### Computed distance to the site's neighbours and change in volume per atom for a set of phosphorus-doped crystals

For 9 phosphorus-doped crystals, the distance to the site's neighbours and change in volume per atom were calculated with PET-OMat-S using UPET 0.3.1, and the results are collected in the following table.

```
crystal,crystal structure,defect,mean distance to neighbours (Å),change in volume (%)
Nb4WCN4,P3m1,"P-doped, cell of 40 atoms",2.364,2.4
SnS2,Fd-3m,"P-doped, cell of 24 atoms",2.605,0.8
ZnCd5S6,P3m1,"P-doped, cell of 36 atoms",2.438,0.7
NaCrS2,R-3m,"P-doped, −3% biaxial strain in the (0001) plane, cell of 28 atoms",2.362,0.5
Co3Sn2S2,R-3m,"P-doped, cell of 28 atoms",2.173,-0.4
Si3Ge,P-4m2,"P-doped, cell of 32 atoms",2.362,-0.6
HfSn3Se8,R-3m,"P-doped, cell of 24 atoms",2.632,-0.6
Al4SbAs2N,Pmm2,"P-doped, cell of 32 atoms",2.371,-0.8
GeSnTeS,R3m,"P-doped, cell of 28 atoms",2.498,-3.0
```

No clear relation between the change in volume per atom and the distance to the site's neighbours is apparent in this table.